Crystals of space group Fm-3m: band gap, formation energy and elastic constant C11

This page collects calculated values of band gap, formation energy and elastic constant C11 for 8 crystals of space group Fm-3m. All calculations were carried out in GPAW 26.7.0 with PBEsol.

<table>
<tr><th>crystal</th><th>band gap (eV)</th><th>formation energy (eV/atom)</th><th>C11 (GPa)</th></tr>
<tr><td>HfTiBr6</td><td>0.0</td><td>-1.275</td><td>92.3</td></tr>
<tr><td>Ba2ZnTeO6</td><td>0.8</td><td>-2.079</td><td>179.4</td></tr>
<tr><td>Ca2NbAlO6</td><td>3.0</td><td>-3.039</td><td>342.0</td></tr>
<tr><td>HfVF6</td><td>1.4</td><td>-3.249</td><td>238.6</td></tr>
<tr><td>Li3Pb</td><td>0.0</td><td>-0.354</td><td>37.0</td></tr>
<tr><td>Cs2ReCl6</td><td>0.9</td><td>-1.415</td><td>19.3</td></tr>
<tr><td>Hg3Bi</td><td>0.0</td><td>0.060</td><td>41.7</td></tr>
<tr><td>HfTiCl6</td><td>0.0</td><td>-1.634</td><td>117.7</td></tr>
</table>

- Of all entries, Ca2NbAlO6 shows the highest elastic constant C11 (342.0 GPa). At the other end stands Cs2ReCl6, with 19.3 GPa.
- There is a general tendency for the formation energy to decrease as the elastic constant C11 increases, with some departures from it.
- Hg3Bi and Cs2ReCl6 run counter to this tendency. Hg3Bi has the higher elastic constant C11 of the two, 41.7 GPa against 19.3 GPa, but a higher formation energy, 0.060 eV/atom against -1.415 eV/atom.